## Crystals of space group Amm2 that contain arsenic: lattice parameter b and band gap

Below are the lattice parameter b and band gap of 6 crystals of space group Amm2 that contain arsenic. None of these values is measured: each was calculated with rev-vdW-DF2, using Quantum ESPRESSO 7.5.

| crystal | b (Å) | band gap (eV) |
|---|---|---|
| AlB5As6 | 3.480 | 0.000 |
| InB5As6 | 3.493 | 0.000 |
| GaBAsN | 3.993 | 1.447 |
| ScB5As6 | 3.426 | 0.000 |
| InBAsN | 4.270 | 0.746 |
| AlBAsN | 4.007 | 1.434 |

The band gap does not change in one direction along the series AlBAsN 1.434 eV, GaBAsN 1.447 eV, InBAsN 0.746 eV, even though only one element is replaced down its group. On the whole, the lattice parameter b is larger where the band gap is larger. Compare GaBAsN with InBAsN: GaBAsN has the larger band gap (1.447 eV against 0.746 eV) but the smaller lattice parameter b (3.993 Å against 4.270 Å). The 3 crystals that contain nitrogen have a mean band gap of 1.209 eV, compared with 0.000 eV for the others.